### Calculated band gap and mean nearest-neighbour distance for crystals that contain barium

Using Quantum ESPRESSO 7.5 with PBEsol, the band gap and mean nearest-neighbour distance were calculated for 14 crystals that contain barium. The table shows the results.

\begin{tabular}{lrr}
\hline
crystal & band gap (eV) & mean nearest-neighbour distance (Å) \\
\hline
BaSO3 (P2\_1/m) & 4.3 & 1.78 \\
BaCO3 (P6\_3/mmc) & 3.9 & 1.58 \\
Ba2TaBiO6 (Fm-3m) & 2.6 & 2.22 \\
BaSrZrTiO6 (F-43m) & 2.4 & 2.15 \\
Ba2TiSnO6 (Amm2) & 2.2 & 2.12 \\
BaSrTi2O6 (P4/mmm) & 1.8 & 2.12 \\
BaAgTeF (P4/nmm) & 1.5 & 2.76 \\
BaGaSiH (P3m1) & 0.4 & 2.13 \\
Ba3Al2In2 (Immm) & 0.0 & 3.08 \\
BaNbO3 (cubic perovskite) & 0.0 & 2.21 \\
Ba2NiMoSe6 (Fm-3m) & 0.0 & 2.63 \\
BaGaGeF (P4/nmm) & 0.0 & 2.62 \\
BaSrSi4 (I-4m2) & 0.0 & 2.63 \\
BaZn2Ni (R3m) & 0.0 & 2.62 \\
\hline
\end{tabular}

On the whole, the band gap is smaller where the mean nearest-neighbour distance is larger. BaAgTeF goes against this tendency. Its mean nearest-neighbour distance is larger than that of BaNbO3 (2.76 Å against 2.21 Å), yet its band gap, 1.5 eV, is larger than the 0.0 eV of BaNbO3. At the top of the range of mean nearest-neighbour distance is Ba3Al2In2 with 3.08 Å. At the bottom is BaCO3 with 1.58 Å. Take BaSrZrTiO6 (mean nearest-neighbour distance 2.15 Å, band gap 2.4 eV) and BaGaSiH (mean nearest-neighbour distance 2.13 Å, band gap 0.4 eV): nearly the same mean nearest-neighbour distance, but clearly different band gap.

Not all of these crystals are necessarily possible to make, and some exist only on paper. Calculations like these cannot settle that question.